**Formation energy, density and mean nearest-neighbour distance of crystals of space group R3m**

Below, the table shows the formation energy, density and mean nearest-neighbour distance of 14 crystals of space group R3m, as we calculate them with PET-OMat-S in UPET.

| crystal | formation energy (eV/atom) | density (g/cm³) | mean nearest-neighbour distance (Å) |
|---|---|---|---|
| Al3B2N5 | -1.044 | 3.253 | 1.70 |
| ZrHfCN | -1.447 | 9.927 | 2.30 |
| CoIrRu2Si8 | -0.371 | 6.359 | 2.40 |
| GaIn3As3N | 0.067 | 5.391 | 2.47 |
| Li2CdSiGe2 | -0.104 | 4.278 | 2.56 |
| In5As3P2 | -0.226 | 5.042 | 2.62 |
| Sn4Se7S | -0.348 | 5.361 | 2.71 |
| GaIn2AuSb4 | -0.037 | 6.161 | 2.74 |
| KCrSe2 | -0.824 | 4.299 | 2.76 |
| MgIn3Pt2 | -0.555 | 9.473 | 2.76 |
| Ta4W3 | 0.306 | 16.975 | 2.78 |
| MgCdTe2 | -0.671 | 4.592 | 2.83 |
| NaAg3Sb4Se7S | -0.278 | 6.044 | 2.86 |
| Pb4TeSe2S | -0.515 | 7.793 | 3.10 |

The highest formation energy we find is that of Ta4W3, 0.306 eV/atom, and the lowest formation energy is that of ZrHfCN, -1.447 eV/atom. For this set of crystals, knowing the formation energy tells us little about the mean nearest-neighbour distance. The mean formation energy is -0.808 eV/atom for the 3 crystals that contain nitrogen, compared with -0.329 eV/atom for the rest of the table.